## Computed maximum gap near the Fermi level and distance to the site's neighbours for point defects in crystals that contain hafnium

Here we collect maximum gap near the Fermi level and distance to the site's neighbours of 14 point defects in crystals that contain hafnium, each value calculated with PBE using GPAW.

\begin{tabular}{lrrrr}
\hline
crystal & crystal structure & defect & max. gap near the Fermi level (eV) & mean distance to neighbours (Å) \\
\hline
HfIN & – & Te-doped, sheet, cell of 24 atoms & 0.5 & 3.4710 \\
Hf3Se2S4 & – & As-doped, sheet, cell of 27 atoms & 0.6 & 2.6744 \\
HfSeS & – & As-doped, sheet, cell of 36 atoms & 0.7 & 2.6411 \\
Hf3N4 & I-43d & S-doped, cell of 28 atoms & 1.1 & 2.5576 \\
HfSnS4 & Imma & Sb-doped, cell of 24 atoms & 0.7 & 2.4927 \\
ZrHfS4 & – & 16.7\% Ta, sheet & 1.0 & 2.4808 \\
HfSiC2 & P3m1 & 5.56\% P & 0.7 & 2.3734 \\
HfO2 & rutile & 25\% F & 3.3 & 2.3153 \\
HfSnO4 & Cmmm & Bi-doped, +1.6\% biaxial strain in the (100) plane, cell of 24 atoms & 1.5 & 2.2369 \\
HfGeO4 & P6\_3mc & Bi-doped, cell of 36 atoms & 3.1 & 2.0903 \\
Ba2ZrHfO6 & P4/mmm & Ta-doped, cell of 40 atoms & 3.2 & 2.0432 \\
HfSi3O8 & P2/m & 12.5\% N & 0.8 & 2.0109 \\
Zr3HfO8 & Amm2 & Nb-doped, cell of 24 atoms & 3.4 & 2.0040 \\
HfZnF6 & Fm-3m & Al-doped, cell of 32 atoms & 6.0 & 1.8603 \\
\hline
\end{tabular}

- For the distance to the site's neighbours, Te-doped HfIN leads the table with 3.4710 Å, and Al-doped HfZnF6 comes last with 1.8603 Å.
- The table shows the maximum gap near the Fermi level mostly running against the distance to the site's neighbours: larger distance to the site's neighbours, smaller maximum gap near the Fermi level.
- Compare HfO2 with 25% F with HfSi3O8 with 12.5% N: the distance to the site's neighbours of HfO2 with 25% F is larger (2.3153 Å against 2.0109 Å), and still its maximum gap near the Fermi level is larger, at 3.3 eV against 0.8 eV.
- Among these crystals, 6 contain oxygen. Their distance to the site's neighbours averages 2.1168 Å, while the rest average 2.5689 Å.
- The distance to the site's neighbours hardly separates Ta-doped Ba2ZrHfO6 (2.0432 Å) from HfSi3O8 with 12.5% N (2.0109 Å). The maximum gap near the Fermi level does, with 3.2 eV against 0.8 eV.